## Table of band gaps for crystals that contain strontium

We calculate the band gaps of 19 crystals that contain strontium with PBEsol+U in SIESTA, and the table below gives the results. Before these calculations, r2SCAN relaxes all crystal structures. We take the mean atomic mass from the formula, not from the calculations.

| crystal | band gap (eV) | mean atomic mass (u) |
|---|---|---|
| Sr2HfSnO6 (Fm-3m) | 3.887 | 56.84 |
| SrCaTi2O6 (P4/mmm) | 2.202 | 31.94 |
| Sr3Mn2O8 (R-3m) | 1.578 | 38.52 |
| BaSrNiWO6 (F-43m) | 2.730 | 56.35 |
| SrTiO3 (cubic perovskite) | 2.109 | 36.70 |
| Sr3HfTi2O9 (P4/mmm) | 2.073 | 45.41 |
| Sr3Zr2HfO9 (P4/mmm) | 3.258 | 51.19 |
| Sr2HfTiO6 (Fm-3m) | 2.709 | 49.76 |
| Sr2ZrTiO6 (P4/mmm) | 2.188 | 41.03 |
| SrCaTi2O6 (Cmmm) | 2.214 | 31.94 |
| SrTiO3 (I4/mcm) | 2.164 | 36.70 |
| Ba2SrTi3O9 (Amm2) | 2.322 | 43.32 |
| Ba2SrTi3O9 (Cmmm) | 2.094 | 43.32 |
| Sr3HfSn2O9 (P4/mmm) | 1.730 | 54.85 |
| BaSr2Ti3O9 (P-3m1) | 2.122 | 40.01 |
| BaSrTi2O6 (P4/mmm) | 2.041 | 41.67 |
| SrTiO3 (P6_3/mmc) | 2.063 | 36.70 |
| Sr2SnPbO6 (Fm-3m) | 0.000 | 59.71 |
| SrTiO3 (R3c) | 2.455 | 36.70 |

We find no clear link between mean atomic mass and band gap here. The band gap is largest for Sr2HfSnO6, at 3.887 eV, and smallest for Sr2SnPbO6, at 0.000 eV. Among the crystals that contain hafnium, 5 in all, the mean band gap is 2.731 eV. For the rest it is 2.020 eV.